**Minimum optical phonon frequency and volume per atom computed for a set of crystals of space group P3m1**

Below are calculated minimum optical phonon frequency and volume per atom for 12 crystals of space group P3m1. The method throughout is MACE-MPA-0, and the code is MACE.

```
crystal     min. optical phonon at Γ (cm⁻¹)  volume per atom (Å³)
TiTa2NbN4                             52.37                 10.43
HfSi7C8                              -25.40                 11.27
NbSi5C6                               87.09                 11.24
Hf3V3C4                              -51.86                 13.20
HfSi4Ge2C3                            14.18                 14.11
SrGaSnH                               99.72                 21.92
Ta2V2CN3                              66.99                  9.73
Cd4Te3Se                              22.74                 35.20
Zn3Cd3SeS5                            25.98                 23.71
Al4SbAsN2                             20.99                 16.76
AlCuIr                                86.83                 13.68
Sc3In3B2N8                          -283.85                 13.18
```

Of all the entries, SrGaSnH has the highest minimum optical phonon frequency, at 99.72 cm⁻¹, and Sc3In3B2N8 has the lowest, at -283.85 cm⁻¹. We see no clear connection between the minimum optical phonon frequency and the volume per atom in these crystals.

A negative number in this phonon table stands for an imaginary frequency. When one appears, the structure is not stable in this form.